Below are mean nearest-neighbour distance and density for 8 crystals of space group Imm2. The values were computed with r2SCAN, using VASP. Mean atomic masses are taken from the formulas, not from the calculations.

| crystal | mean atomic mass (u) | mean nearest-neighbour distance (Å) | density (g/cm³) |
|---|---|---|---|
| MgAl2In2CdS8 | 48 | 2.469 | 3.8 |
| GaIn4As5 | 90 | 2.569 | 5.5 |
| Ge3C | 57 | 2.024 | 5.6 |
| Ge2Sn5C3 | 77 | 2.284 | 6.3 |
| CdHg4S5 | 108 | 2.561 | 6.9 |
| ZnHg2Te3 | 142 | 2.715 | 7.1 |
| CdHg4Te5 | 155 | 2.844 | 7.3 |
| CdHg4Se5 | 131 | 2.671 | 7.4 |

Mean nearest-neighbour distance: maximum 2.844 Å (CdHg4Te5), minimum 2.024 Å (Ge3C). Crystals with a larger mean nearest-neighbour distance mostly have a higher mean atomic mass as well. The tendency does not hold for MgAl2In2CdS8 and Ge3C. Although the mean nearest-neighbour distance of MgAl2In2CdS8 (2.469 Å) is larger than that of Ge3C (2.024 Å), its mean atomic mass (48 u) is lower than that of Ge3C (57 u). Mean nearest-neighbour distance increases at every step down the group in the series CdHg4S5 2.561 Å, CdHg4Se5 2.671 Å, CdHg4Te5 2.844 Å.